We report the electron affinity, minimum direct gap and ionisation energy of 8 films with (11-20) faces. The values were obtained from AM05 calculations in SIESTA. All structures were first relaxed with r2SCAN, a method other than the one used here.

```json
[
  {"crystal": "AlGa4P5(11-20)", "crystal structure": "R3m", "film": "3.8 Å", "electron affinity (eV)": 3.572, "minimum direct gap (eV)": 2.2, "ionisation energy (eV)": 5.6},
  {"crystal": "Cd5SeS4(11-20)", "crystal structure": "R3m", "film": "6.2 Å", "electron affinity (eV)": 3.716, "minimum direct gap (eV)": 1.9, "ionisation energy (eV)": 5.7},
  {"crystal": "Al4GaAsP4(11-20)", "crystal structure": "R3m", "film": "7.8 Å", "electron affinity (eV)": 4.079, "minimum direct gap (eV)": 1.5, "ionisation energy (eV)": 5.4},
  {"crystal": "LiNbO3(11-20)", "crystal structure": "R3c", "film": "7.7 Å", "electron affinity (eV)": 4.091, "minimum direct gap (eV)": 2.9, "ionisation energy (eV)": 7.0},
  {"crystal": "Cd4TeS3(11-20)", "crystal structure": "R-3m", "film": "7.8 Å", "electron affinity (eV)": 4.611, "minimum direct gap (eV)": 0.4, "ionisation energy (eV)": 5.0},
  {"crystal": "CdPbTeS(11-20)", "crystal structure": "R3m", "film": "6.3 Å", "electron affinity (eV)": 3.008, "minimum direct gap (eV)": 2.1, "ionisation energy (eV)": 4.9},
  {"crystal": "Ca2PI(11-20)", "crystal structure": "R-3m", "film": "12.9 Å", "electron affinity (eV)": 1.825, "minimum direct gap (eV)": 1.6, "ionisation energy (eV)": 3.4},
  {"crystal": "LaLuO3(11-20)", "crystal structure": "P3m1", "film": "7.5 Å", "electron affinity (eV)": 0.676, "minimum direct gap (eV)": 3.5, "ionisation energy (eV)": 3.9}
]
```

In most cases, the crystals with the higher ionisation energy also have the larger electron affinity. The tendency does not hold for Cd5SeS4(11-20) and Cd4TeS3(11-20). Although Cd5SeS4(11-20) has a higher ionisation energy, 5.7 eV compared with 5.0 eV, its electron affinity of 3.716 eV is smaller than the 4.611 eV of Cd4TeS3(11-20). Cd4TeS3(11-20) shows the largest electron affinity, 4.611 eV. At the other end, LaLuO3(11-20) has the smallest electron affinity, 0.676 eV.